# The density of states near the Fermi level and volume per atom of crystals of two elements

Calculations with PBE, carried out in GPAW, provide the density of states near the Fermi level and volume per atom of the 15 crystals of two elements listed in the table below. The column for the mean atomic mass is derived from the formula of each crystal rather than from the calculations.

```
crystal  structure  mean atomic mass (u)  DOS within 0.2 eV of the Fermi level (states/eV per atom)  volume per atom (Å³)
NbH2      fluorite                  31.6                                                      0.336                  7.85
Fe4N         Pm-3m                  47.5                                                      0.976                 11.03
TaC          P-62m                  96.5                                                      0.632                 12.24
Cu3Pt         P2/m                  96.4                                                      0.396                 13.24
Al2Ni       P2_1/m                  37.6                                                      0.463                 13.72
IrRu5          R32                 116.3                                                      0.868                 13.83
MoSi         P2_13                  62.0                                                      0.696                 14.52
Nb3Rh        Pm-3n                  95.4                                                      0.772                 17.17
TaAl          R-3m                 104.0                                                      0.636                 17.37
TiTa3        Fm-3m                 147.7                                                      1.754                 17.99
Al3Ag     P6_3/mmc                  47.2                                                      0.453                 18.53
InAu3         Pmmn                 176.4                                                      0.327                 19.04
NaSi     CsCl type                  25.5                                                      0.421                 20.45
SnPb         I-4m2                 163.0                                                      0.580                 30.65
BaHg     CsCl type                 169.0                                                      0.735                 37.67
```

No clear connection between the mean atomic mass and the density of states near the Fermi level can be discerned in these data. Separating the 3 crystals that contain tantalum from the remainder gives mean values of the density of states near the Fermi level of 1.007 states/eV per atom and 0.585 states/eV per atom, respectively.